The calculations used PBEsol in the unnamed code and cover 14 point defects in crystals that contain fluorine. For each, the table gives the maximum shift of a host atom and maximum atomic spin moment.

| crystal | crystal structure | defect | max. shift of a host atom (Å) | max. spin moment of an atom (μB) |
|---|---|---|---|---|
| MgZn3F8 | Immm | Zn vacancy (site 1 of 2), cell of 35 atoms | 0.178 | 0.2 |
| ThNa2F6 | P-62m | Th-on-Na antisite, cell of 27 atoms | 0.720 | 0.5 |
| RbCaF3 | cubic perovskite | F vacancy, cell of 39 atoms | 0.122 | 0.0 |
| Cs3AlF6 | Fm-3m | Al vacancy, cell of 39 atoms | 0.425 | 0.4 |
| V6O7F5 | Amm2 | C interstitial, cell of 37 atoms | 0.736 | 1.6 |
| KMgF3 | cubic perovskite | F vacancy, cell of 39 atoms | 0.042 | 0.0 |
| Cs3RbF4 | Pm-3m | F vacancy (next to 6 Cs), cell of 31 atoms | 0.081 | 0.0 |
| NaMgF3 | Pnma | F vacancy (3-fold site), cell of 39 atoms | 0.089 | 0.0 |
| ZnF2 | Pbcn | Zn vacancy, cell of 23 atoms | 0.209 | 0.1 |
| NiF2 | P4_2/mnm | F interstitial, cell of 25 atoms | 0.531 | 1.8 |
| SrCaF4 | P4/mmm | Sr vacancy, cell of 47 atoms | 0.139 | 0.2 |
| K2MnF4 | I4/mmm | H interstitial, cell of 29 atoms | 1.992 | 4.1 |
| K2RhF6 | P-3m1 | H interstitial, cell of 28 atoms | 0.378 | 0.4 |
| LaOF | R-3m | La vacancy, cell of 23 atoms | 0.243 | 0.6 |

Across the table, the maximum shift of a host atom spans from 0.042 Å for the F vacancy in KMgF3 up to 1.992 Å for the H interstitial in K2MnF4. In most cases, the crystals with the larger maximum atomic spin moment also have the larger maximum shift of a host atom. The tendency does not hold for the La vacancy in LaOF and the Al vacancy in Cs3AlF6. Although the La vacancy in LaOF has a larger maximum atomic spin moment, 0.6 μB compared with 0.4 μB, its maximum shift of a host atom of 0.243 Å is smaller than the 0.425 Å of the Al vacancy in Cs3AlF6.